# Formation energy and minimum direct gap of crystals that contain selenium

This table collects calculated formation energy and minimum direct gap for 9 crystals that contain selenium, obtained with PBEsol in VASP 6.6.1. The mean atomic mass is given by the composition and needs no calculation.

```
crystal            formation energy (eV/atom)  minimum direct gap (eV)  mean atomic mass (u)
CdPb3Te3Se (Amm2)                     -0.3625                     0.49                149.47
Pb2TeSe (C2/m)                        -0.4403                     0.40                155.24
Cd2TeSe (I-42d)                       -0.4628                     0.50                107.85
Zn2CdSe3 (Cmc2_1)                     -0.6252                     0.96                 80.01
Zn4HgSeS4 (R3m)                       -0.6319                     0.87                 66.93
K5NaSe3 (P-62m)                       -0.9108                     1.16                 50.60
KLiSe (P4/nmm)                        -1.2209                     2.61                 41.67
Sr3SeO2 (P-3m1)                       -2.4423                     1.83                 62.30
La4SeSO4 (P2/m)                       -3.2079                     2.77                 73.07
```

The highest formation energy in the table belongs to CdPb3Te3Se, at -0.3625 eV/atom, and the lowest to La4SeSO4, at -3.2079 eV/atom. Most crystals with a larger minimum direct gap show a lower formation energy. CdPb3Te3Se and Pb2TeSe are one exception to this tendency: CdPb3Te3Se has the larger minimum direct gap (0.49 eV against 0.40 eV), yet its formation energy is higher (-0.3625 eV/atom against -0.4403 eV/atom). Averaged over the 3 crystals that contain tellurium, the formation energy is -0.4219 eV/atom. The remaining crystals average -1.5065 eV/atom.